**Young's modulus, band gap, bulk modulus and density of crystals that contain rubidium**

This entry covers 6 crystals that contain rubidium. Their Young's modulus, band gap, bulk modulus and density were calculated with LDA, using Quantum ESPRESSO. Measured band gaps are usually larger than those from LDA.

| crystal | Young's modulus (GPa) | band gap (eV) | bulk modulus (GPa) | density (g/cm³) |
|---|---|---|---|---|
| Rb2Te (antifluorite) | 15.48 | 1.81 | 15 | 3.516 |
| RbGaF4 (I-4m2) | 39.10 | 5.40 | 34 | 4.053 |
| RbCaCl3 (cubic perovskite) | 39.74 | 4.82 | 32 | 2.716 |
| RbF (rock salt) | 43.47 | 5.67 | 38 | 4.257 |
| RbAgF3 (cubic perovskite) | 60.50 | 0.00 | 82 | 5.373 |
| RbC8 (P6/mmm) | 182.95 | 0.00 | 112 | 2.627 |

The Young's modulus is highest for RbC8, with 182.95 GPa. It is lowest for Rb2Te, with 15.48 GPa. Sorting by Young's modulus roughly sorts by bulk modulus in the same direction. The match is not exact. Compare RbCaCl3 with RbGaF4. The Young's modulus of RbCaCl3 is higher, at 39.74 GPa versus 39.10 GPa. Its bulk modulus, at 32 GPa versus 34 GPa, is lower all the same.